## Surface energy, work function, density of states near the Fermi level and band gap in films with (11-20) faces that contain indium, calculated values

Values of surface energy, work function, density of states near the Fermi level and band gap for 13 films with (11-20) faces that contain indium. They were calculated in VASP with PBE.

```
crystal          crystal structure   film  surface energy (J/m²)  work function (eV)  DOS within 0.2 eV of the Fermi level (states/eV per atom)  band gap (eV)
InSb2P3(11-20)               P-6m2  4.7 Å                  0.279               4.658                                                       0.55          0.000
InTl(11-20)                   R-3m  7.0 Å                  0.284               3.711                                                       0.51          0.000
InAg(11-20)                   P3m1  9.8 Å                  0.373               3.876                                                       0.33          0.000
InPb(11-20)                   R-3m  3.5 Å                  0.388               3.834                                                       0.68          0.000
In2SbAs(11-20)                R-3m  8.3 Å                  0.400               4.560                                                       0.57          0.000
GaInP2(11-20)                 R-3m  7.6 Å                  0.431               4.849                                                       0.29          0.000
InAuSn(11-20)                 P3m1  5.6 Å                  0.469               4.099                                                       0.59          0.000
In2SbP(11-20)                 R-3m  6.0 Å                  0.480               4.101                                                       0.68          0.000
ZnInNiSb(11-20)               P3m1  4.2 Å                  0.698               4.315                                                       0.87          0.000
InNiCu(11-20)                 P3m1  4.3 Å                  0.966               4.389                                                       0.79          0.000
InNi4Sb(11-20)               P-6m2  8.6 Å                  1.016               4.515                                                       0.80          0.000
Sc4GaIn(11-20)               P-6m2  5.0 Å                  1.098               3.460                                                       1.86          0.000
TiNbInC(11-20)               P-6m2  6.3 Å                  2.135               3.618                                                       0.63          0.000
```

Surface energy ranges from 0.279 J/m² for InSb2P3(11-20) to 2.135 J/m² for TiNbInC(11-20). The surface energy follows the density of states near the Fermi level in most cases. A higher density of states near the Fermi level tends to mean a higher surface energy. Compare ZnInNiSb(11-20) with TiNbInC(11-20). ZnInNiSb(11-20) has the higher density of states near the Fermi level (0.87 states/eV per atom against 0.63 states/eV per atom), but its surface energy is lower (0.698 J/m² against 2.135 J/m²).